### Crystals of space group P4/nmm and their volume per atom and density

I calculated the volume per atom and density of 11 crystals of space group P4/nmm with optB86b-vdW, running VASP, and set out the values in the table below. The column of mean atomic masses stands apart from the others: its values follow from the composition alone.

```
crystal,volume per atom (Å³),density (g/cm³),mean atomic mass (u)
NiRu2,12.678,11.39,86.9
Co2Ni,10.578,9.24,58.9
PbO,20.168,9.19,111.6
Mn2Ni,10.557,8.84,56.2
WO3,14.133,6.81,58.0
TiNi,13.379,6.61,53.3
SnO,17.667,6.33,67.4
GeO,14.223,5.17,44.3
NaZnSb,24.308,4.78,70.0
TiAl,16.343,3.80,37.4
NaMgAs,22.861,2.96,40.7
```

By and large, volume per atom and density run against each other in this table. I note an exception in PbO and TiNi. Although PbO has a larger volume per atom (20.168 Å³) than TiNi (13.379 Å³), its density of 9.19 g/cm³ is higher than the 6.61 g/cm³ found for TiNi. Comparing PbO with TiNi, the larger volume per atom of PbO is outweighed by its heavier atoms. With a mean atomic mass of 111.6 u against 53.3 u, PbO ends up as the denser crystal. The largest volume per atom in the table belongs to NaZnSb and the smallest to Mn2Ni.